### Table of sheets that contain niobium with work function and mean nearest-neighbour distance

Here are 12 sheets that contain niobium with their work function and mean nearest-neighbour distance. These values come from optB88-vdW calculations run in CP2K.

```
crystal             form  work function (eV)  mean nearest-neighbour distance (Å)
NbMoTe4     single layer                5.09                               2.8098
NbPtSnSe5S  single layer                5.49                               2.5634
NbSnSe4     single layer                5.80                               2.6602
NbMoO4      single layer                7.81                               2.0547
TaNbS4      single layer                6.28                               2.4800
NbMoS4      single layer                6.23                               2.4413
NbSe2       single layer                5.70                               2.6279
NbS2            2 layers                6.36                               2.4888
NbMo3O8     single layer                7.71                               2.0484
Nb3MoO8     single layer                7.73                               2.0696
NbWS4       single layer                6.06                               2.4350
NbMoSe4     single layer                5.63                               2.5799
```

Of all the entries, NbMo3O8 has the smallest mean nearest-neighbour distance (2.0484 Å), while NbMoTe4 has the largest (2.8098 Å). Looking down the columns, crystals with a larger work function usually show a smaller mean nearest-neighbour distance. NbSnSe4 and NbPtSnSe5S go against the trend. The work function is larger for NbSnSe4 (5.80 eV versus 5.49 eV), but the mean nearest-neighbour distance of NbSnSe4 (2.6602 Å) is larger than that of NbPtSnSe5S (2.5634 Å).